**The formation energy and c-axis phonon-limited resistivity at 300 K of some crystals that contain aluminium**

The table gives calculated values for 8 crystals that contain aluminium. It shows the formation energy and c-axis phonon-limited resistivity at 300 K. We used r2SCAN in the unnamed plane-wave code for all of them.

```
crystal   structure  formation energy (eV/atom)  c-axis phonon-limited resistivity at 300 K (μΩ cm)
Al3Rh2Ru     P4/mmm                       -1.06                                                4.64
Al3Ni2Pt     P4/mmm                       -0.77                                               12.50
Al3Ni2Ru     P4/mmm                       -0.71                                               13.49
Ta2Al3Pt   P6_3/mmc                       -0.70                                               11.85
V2AlC          R-3m                       -0.52                                               51.09
NbAl5Co4     P4/mmm                       -0.51                                               11.14
TiTaAl6      P4/mmm                       -0.41                                               18.58
Al3NiCu2     P4/mmm                       -0.38                                                7.52
```

We see no clear link between the formation energy and the c-axis phonon-limited resistivity at 300 K here. Of all the crystals, V2AlC has the highest c-axis phonon-limited resistivity at 300 K (51.09 μΩ cm). Al3Rh2Ru has the lowest c-axis phonon-limited resistivity at 300 K (4.64 μΩ cm).